For 18 films with (10-10) faces the work function and density of states near the Fermi level were computed with PBEsol, using CP2K 2026.2, and the results are listed below. Before these calculations, the structures had been relaxed with a different method, r2SCAN.

| crystal | crystal structure | film | work function (eV) | DOS within 0.2 eV of the Fermi level (states/eV per atom) |
|---|---|---|---|---|
| HfN(10-10) | NiAs type | 13.5 Å | 3.735 | 0.34 |
| Cu3Ge(10-10) | P6_3/mmc | 13.6 Å | 4.807 | 0.34 |
| WB3(10-10) | R-3m | 4.5 Å | 5.447 | 0.37 |
| Ta2NbP3(10-10) | P-62m | 14.8 Å | 4.434 | 0.40 |
| AgPtBi2(10-10) | P-3m1 | 11.5 Å | 4.140 | 0.42 |
| Ta2AlC(10-10) | P6_3/mmc | 13.3 Å | 4.323 | 0.47 |
| Co2PdSi6(10-10) | P-3m1 | 6.5 Å | 4.953 | 0.47 |
| Nb2Al3Cu(10-10) | P6_3/mmc | 13.3 Å | 4.346 | 0.52 |
| Hf2AlN(10-10) | P6_3/mmc | 13.7 Å | 3.910 | 0.54 |
| PdTe(10-10) | NiAs type | 7.2 Å | 4.695 | 0.56 |
| Ti3In3Ir2(10-10) | P-62m | 12.6 Å | 4.274 | 0.58 |
| ZrAl2(10-10) | P6_3/mmc | 9.1 Å | 3.889 | 0.61 |
| RhPb(10-10) | P6/mmm | 13.1 Å | 4.060 | 0.64 |
| Ta2C(10-10) | CdI2 type | 10.7 Å | 3.730 | 0.69 |
| CaMg2(10-10) | P6_3/mmc | 5.4 Å | 2.850 | 0.71 |
| NbMo2(10-10) | P-3m1 | 15.5 Å | 4.076 | 0.71 |
| Zr3Ti3SiGe2(10-10) | P-62m | 18.2 Å | 3.642 | 0.78 |
| ScOs2(10-10) | P6_3/mmc | 8.9 Å | 3.630 | 1.16 |

In most cases, a crystal whose work function is larger has a density of states near the Fermi level that is lower. An example that does not fit is PdTe(10-10) against HfN(10-10): 4.695 eV against 3.735 eV in work function, but 0.56 states/eV per atom against 0.34 states/eV per atom in density of states near the Fermi level, so the density of states near the Fermi level of PdTe(10-10) is higher. Of all the entries, WB3(10-10) comes out with the largest work function (5.447 eV) and CaMg2(10-10) with the smallest (2.850 eV).